### Calculated net spin moment per atom and degree of spin polarisation near the Fermi level for crystals that contain rhodium

We ran PBE calculations in VASP for 10 crystals that contain rhodium. The table shows the resulting net spin moment per atom and degree of spin polarisation near the Fermi level.

\begin{tabular}{lrrr}
\hline
crystal & structure & net moment per atom (μB) & degree of spin polarisation (\%) \\
\hline
TaCo3Rh3W & P-4m2 & 0.07 & 10.00 \\
CrRh3 & Cu3Au type & 0.31 & 36.25 \\
ScFeRh & Imma & 0.69 & 3.43 \\
Mn2Ni3Rh3 & P-4m2 & 0.82 & 37.01 \\
MnCd2Rh & Heusler & 0.92 & 28.52 \\
Co2RhIr & R-3m & 0.98 & 18.34 \\
TiMnRh2 & Heusler & 1.20 & 16.02 \\
Co2NiRh & R-3m & 1.21 & 60.59 \\
Co4Ni2Rh & R3m & 1.25 & 63.10 \\
Fe5CuRh4 & P4/m & 1.94 & 77.48 \\
\hline
\end{tabular}

The degree of spin polarisation near the Fermi level is highest for Fe5CuRh4 (77.48 %) and lowest for ScFeRh (3.43 %). As a rule, a larger net spin moment per atom comes with a higher degree of spin polarisation near the Fermi level. There may be exceptions. Compare TiMnRh2 (net spin moment per atom 1.20 μB, degree of spin polarisation near the Fermi level 16.02 %) with CrRh3 (net spin moment per atom 0.31 μB, degree of spin polarisation near the Fermi level 36.25 %). TiMnRh2 has the larger net spin moment per atom, yet the lower degree of spin polarisation near the Fermi level. TiMnRh2 and Co2NiRh have almost the same net spin moment per atom, 1.20 μB and 1.21 μB. Their degree of spin polarisation near the Fermi level differs clearly: 16.02 % for TiMnRh2, 60.59 % for Co2NiRh. Split the table into two groups. The 3 crystals that contain nickel have a mean degree of spin polarisation near the Fermi level of 53.57 %. The rest have a mean of 27.15 %.